Band gap, volume per atom and effective electron mass of crystals that contain germanium

Calculations with MS2 in VASP 6.6.1 give the band gap, volume per atom and effective electron mass of the 9 crystals that contain germanium listed in the table below.

| crystal | band gap (eV) | volume per atom (Å³) | electron mass (mₑ) |
|---|---|---|---|
| Cs2PtGe2 (P-3m1) | 0.35 | 45.0 | 0.198 |
| ZrGeO4 (Pmn2_1) | 2.23 | 11.2 | 0.380 |
| Si5GeSnC5 (R3) | 1.98 | 12.6 | 0.356 |
| SiGe3O8 (Immm) | 2.50 | 9.1 | 0.267 |
| HfGeO4 (Cmmm) | 1.89 | 11.0 | 0.332 |
| GeO2 (P6_222) | 3.25 | 16.9 | 0.370 |
| HfGeO4 (I-4m2) | 3.25 | 12.3 | 0.486 |
| GeS2 (I-42d) | 3.22 | 24.2 | 0.772 |
| Ge3SnO8 (Immm) | 1.44 | 10.2 | 0.201 |

The band gap of HfGeO4 (I-4m2) (3.25 eV) is close to that of GeS2 (3.22 eV). Their effective electron mass, however, differs clearly, 0.486 mₑ against 0.772 mₑ. As a broad tendency, the crystals with the larger band gap are also those with the larger effective electron mass, but the tendency admits exceptions. One departure from the rule is found in SiGe3O8, whose band gap of 2.50 eV is larger than the 1.98 eV of Si5GeSnC5, while its effective electron mass of 0.267 mₑ is smaller than the 0.356 mₑ of Si5GeSnC5.